**Band gaps of crystals that contain sulfur**

Calculations with AM05 in VASP gave the band gaps of 6 crystals that contain sulfur, which are listed in the table. Relaxed structures were taken from prior r2SCAN calculations. The mean atomic mass was worked out from the formula and was not part of the computed results. Since the band gaps were calculated with AM05, they are usually smaller than measured ones.

```
crystal	band gap (eV)	mean atomic mass (u)
InTlS2 (I4/mcm)	0.8	95.83
Cu2HgSnSe3S (Cm)	0.0	89.42
Cu2HgSnSe2S2 (Fmm2)	0.0	83.56
AlGaCdTe2S2 (C2)	1.2	75.49
SnS2 (Fd-3m)	1.2	60.94
Ga2S3 (Cc)	1.8	47.13
```

In most pairs of crystals, the one with the higher mean atomic mass had the smaller band gap. Not every pair followed it. InTlS2 had a higher mean atomic mass than Cu2HgSnSe2S2 (95.83 u against 83.56 u), but a band gap of 0.8 eV, which was larger than the 0.0 eV of Cu2HgSnSe2S2.